# Crystals of space group P-6m2: calculated elastic constant C13 and longitudinal speed of sound

The table below lists the elastic constant C13 and longitudinal speed of sound of 7 crystals of space group P-6m2, as calculated with PBEsol in VASP.

```
crystal	C13 (GPa)	longitudinal speed of sound (km/s)
HfV5N6	175	8.6
ZrHf3N4	138	6.5
Ta4NbP5	169	6.1
BaAlSi	24	5.1
K2ZnCdP2	11	4.5
BaAlGe	23	4.5
BaAlSn	20	4.0
```

A tendency is apparent: where the elastic constant C13 is higher, the longitudinal speed of sound is usually higher as well. The tendency is not followed by Ta4NbP5 and ZrHf3N4. Here Ta4NbP5 has the higher elastic constant C13, 169 GPa compared with 138 GPa, while its longitudinal speed of sound of 6.1 km/s is lower than the value of 6.5 km/s for ZrHf3N4. Going down the group for the one changing element, the elastic constant C13 decreases consistently: BaAlSi 24 GPa, BaAlGe 23 GPa, BaAlSn 20 GPa.